This table shows the density, formation energy and Fermi velocity of 11 crystals that contain copper. None of the values is measured: all were calculated in GPAW 26.7.0 with PBEsol.

| crystal | density (g/cm³) | formation energy (eV/atom) | mean Fermi velocity (×10⁵ m/s) |
|---|---|---|---|
| ZnCuO2 (P-4m2) | 5.788 | -0.8768 | 1.95 |
| CoCu2Pt (Pmmm) | 12.881 | 0.0657 | 2.61 |
| TiAlCuIr (F-43m) | 9.946 | -0.6416 | 2.76 |
| ZrAlCuAg (P4mm) | 7.440 | -0.2109 | 4.44 |
| MgCuS2 (C2/m) | 3.717 | -0.7374 | 4.58 |
| NiCu3 (I4/mmm) | 9.326 | 0.0160 | 5.50 |
| CaCuS2 (P4/mmm) | 3.599 | -1.0456 | 7.00 |
| Cu2AgBi (F-43m) | 10.634 | 0.3170 | 7.53 |
| InCuAuPd (P3m1) | 10.772 | -0.0395 | 8.12 |
| InCuAu2 (P3m1) | 13.909 | 0.0418 | 8.70 |
| CdCu (CsCl type) | 9.543 | 0.0244 | 13.99 |

If we compare the formation energy with the density, we see a general tendency for a higher formation energy to come with a higher density. The tendency is not without exceptions. Compare NiCu3 with TiAlCuIr: the formation energy of NiCu3, 0.0160 eV/atom, is higher than the -0.6416 eV/atom of TiAlCuIr, and yet the density of NiCu3, 9.326 g/cm³, is lower than that of TiAlCuIr, 9.946 g/cm³. The density of InCuAu2, 13.909 g/cm³, is the highest in the table, while that of CaCuS2, 3.599 g/cm³, is the lowest.